# Summary of computed band gap and ionisation energy for films with (110) faces that contain oxygen

For 10 films with (110) faces that contain oxygen, the band gap and ionisation energy were calculated with LDA using VASP. The results are given in the table below.

```
crystal         crystal structure                     film  band gap (eV)  ionisation energy (eV)
MgZnO2(110)                P4/mmm                   10.5 Å           1.39                    4.74
Si6SbN5O3(110)                  –  14 Å, Sb at the surface           0.65                    5.16
ZrO2(110)                I4_1/amd                    4.2 Å           2.75                    5.54
Mg3Cd2O5(110)                   –   8 Å, Cd at the surface           0.89                    5.65
Si6AsN5O3(110)                  –  14 Å, As at the surface           0.86                    5.68
MgO(110)              zinc blende                    9.6 Å           2.95                    5.85
ZrHfO4(110)                I4_1/a                    7.1 Å           3.44                    6.03
Ta2O5(110)                   Cmmm                    7.3 Å           2.69                    6.92
Si2N2O(110)                Cmc2_1                   14.0 Å           3.70                    6.96
ZrSiO4(110)              I4_1/amd                    7.0 Å           4.22                    8.08
```

Of the crystals in the table, ZrSiO4(110) had the largest band gap (4.22 eV) and Si6SbN5O3(110) the smallest band gap (0.65 eV). On the whole, the ionisation energy and the band gap rose together: crystals whose ionisation energy was higher mostly also had a larger band gap.

For Si6AsN5O3(110) and MgZnO2(110), the relation was reversed: Si6AsN5O3(110) had the higher ionisation energy (5.68 eV, compared with 4.74 eV), yet its band gap (0.86 eV) was smaller than that of MgZnO2(110) (1.39 eV). The 3 crystals that contain zirconium had a mean band gap of 3.47 eV, compared with 1.88 eV for the remainder. With 5.54 eV and 5.65 eV, ZrO2(110) and Mg3Cd2O5(110) hardly differed in ionisation energy. Their band gap, however, was 2.75 eV and 0.89 eV.